### Crystals that contain gold and their calculated shear modulus, transverse speed of sound and elastic constant C12

The table lists the shear modulus, transverse speed of sound and elastic constant C12 of 14 crystals that contain gold, as calculated with PBEsol in the unnamed plane-wave code.

<table>
<tr><th>crystal</th><th>structure</th><th>shear modulus (GPa)</th><th>transverse speed of sound (km/s)</th><th>C12 (GPa)</th></tr>
<tr><td>AlCd2AuSe4</td><td>I-42m</td><td>16</td><td>1.6</td><td>53</td></tr>
<tr><td>LaAuSb2</td><td>P4/nmm</td><td>34</td><td>1.9</td><td>54</td></tr>
<tr><td>ThAl2Au2</td><td>P4/nmm</td><td>51</td><td>2.1</td><td>71</td></tr>
<tr><td>AuSn</td><td>NiAs type</td><td>23</td><td>1.4</td><td>83</td></tr>
<tr><td>InAu2Sn</td><td>P-6m2</td><td>22</td><td>1.4</td><td>87</td></tr>
<tr><td>CuAuSn2</td><td>P-6m2</td><td>30</td><td>1.7</td><td>89</td></tr>
<tr><td>Al2Au</td><td>antifluorite</td><td>41</td><td>2.3</td><td>96</td></tr>
<tr><td>AlInAu2O4</td><td>R-3m</td><td>46</td><td>2.2</td><td>96</td></tr>
<tr><td>In2Cu2Au</td><td>P3m1</td><td>38</td><td>1.9</td><td>99</td></tr>
<tr><td>LiAu5</td><td>F-43m</td><td>33</td><td>1.5</td><td>108</td></tr>
<tr><td>Cu2AgAu</td><td>I4/mmm</td><td>38</td><td>1.7</td><td>114</td></tr>
<tr><td>LiAu8</td><td>I4/mmm</td><td>27</td><td>1.2</td><td>127</td></tr>
<tr><td>CdAu5</td><td>F-43m</td><td>24</td><td>1.2</td><td>128</td></tr>
<tr><td>LiAu2</td><td>CdI2 type</td><td>29</td><td>1.4</td><td>129</td></tr>
</table>

Among the crystals listed, ThAl2Au2 has the highest shear modulus, at 51 GPa, and AlCd2AuSe4 the lowest, at 16 GPa. The transverse speed of sound is mostly higher where the shear modulus is higher.

This tendency is not followed by LiAu8 and AlCd2AuSe4. Although LiAu8 has the higher shear modulus (27 GPa against 16 GPa), its transverse speed of sound is lower (1.2 km/s against 1.6 km/s). A mean shear modulus of 25 GPa is found for the 3 crystals that contain tin, compared with 34 GPa for the remainder.